**Calculated electronic permittivity and mean nearest-neighbour distance for crystals of space group C2 that contain oxygen**

For 10 crystals of space group C2 that contain oxygen, the electronic permittivity and mean nearest-neighbour distance given here were computed at the PBEsol level using VASP 6.6.1.

<table>
<tr><th>crystal</th><th>electronic relative permittivity</th><th>mean nearest-neighbour distance (Å)</th></tr>
<tr><td>Rb2NaTi2AgO6</td><td>4.0</td><td>2.081</td></tr>
<tr><td>K2GePbO4</td><td>3.8</td><td>2.077</td></tr>
<tr><td>K2GeSnO4</td><td>3.9</td><td>2.053</td></tr>
<tr><td>ZrTi2O6</td><td>3.4</td><td>1.824</td></tr>
<tr><td>HfTi2O6</td><td>3.3</td><td>1.821</td></tr>
<tr><td>LuYSi2O7</td><td>3.3</td><td>1.740</td></tr>
<tr><td>YInSi2O7</td><td>3.4</td><td>1.737</td></tr>
<tr><td>Ti2SiO6</td><td>3.2</td><td>1.707</td></tr>
<tr><td>Mg3ZnSi4O12</td><td>2.9</td><td>1.705</td></tr>
<tr><td>ZrSi2O6</td><td>2.7</td><td>1.662</td></tr>
</table>

Among the crystals listed, Rb2NaTi2AgO6 has the highest electronic permittivity, at 4.0, while ZrSi2O6 has the lowest, at 2.7. There is a general tendency for the mean nearest-neighbour distance to increase along with the electronic permittivity, with some departures from it.

One departure concerns YInSi2O7 and HfTi2O6. The electronic permittivity is 3.4 for YInSi2O7 and 3.3 for HfTi2O6, while the mean nearest-neighbour distance is 1.737 Å and 1.821 Å respectively, so the mean nearest-neighbour distance of YInSi2O7 is smaller despite the higher electronic permittivity. Splitting the table by whether the crystals contain silicon gives mean electronic permittivities of 3.1 for those 5 and 3.7 for the rest.